The density, formation energy and lattice parameter a of 15 crystals of the Cu3Au type are shown below. They were computed with UPET at the PET-OMat-S level. Unlike the other values, the mean atomic mass follows directly from the formula.

| crystal | density (g/cm³) | formation energy (eV/atom) | mean atomic mass (u) | a (Å) |
|---|---|---|---|---|
| GdSn3 | 8.0 | −0.49 | 128.34 | 4.74 |
| Mg3Zr | 3.1 | 0.05 | 41.03 | 4.46 |
| Pd3Ir | 14.2 | 0.13 | 127.87 | 3.91 |
| Ta3Ge | 14.7 | −0.06 | 153.87 | 4.11 |
| LuPt3 | 18.7 | −1.09 | 190.05 | 4.07 |
| CoRu3 | 11.6 | 0.17 | 90.54 | 3.73 |
| Pt3Ru | 18.8 | 0.07 | 171.58 | 3.93 |
| Ni3Pd | 9.8 | 0.03 | 70.62 | 3.63 |
| Nb3Ge | 8.4 | −0.18 | 87.84 | 4.11 |
| VAu3 | 15.2 | 0.08 | 160.46 | 4.12 |
| AgW3 | 16.9 | 0.53 | 164.85 | 4.01 |
| AgRh3 | 11.6 | 0.28 | 104.15 | 3.90 |
| V3Ge | 6.8 | −0.22 | 56.36 | 3.80 |
| AlAg3 | 8.5 | −0.06 | 87.65 | 4.09 |
| Cu3Pt | 12.5 | −0.15 | 96.43 | 3.72 |

The table shows a tendency. The higher the mean atomic mass, the higher the density, in most cases. GdSn3 goes against this tendency when set beside CoRu3. Its mean atomic mass is higher (128.34 u against 90.54 u). Its density is lower (8.0 g/cm³ against 11.6 g/cm³).

The atoms of GdSn3 are heavier than those of CoRu3, yet GdSn3 is less dense. The reason is their volume. Each atom of GdSn3 takes up 26.6 Å³, against 13.0 Å³ for CoRu3. Density is mean atomic mass divided by volume per atom, so the larger volume outweighs the higher mass. Averaged over the 3 crystals that contain platinum, the density is 16.7 g/cm³. Averaged over the others, it is 10.7 g/cm³.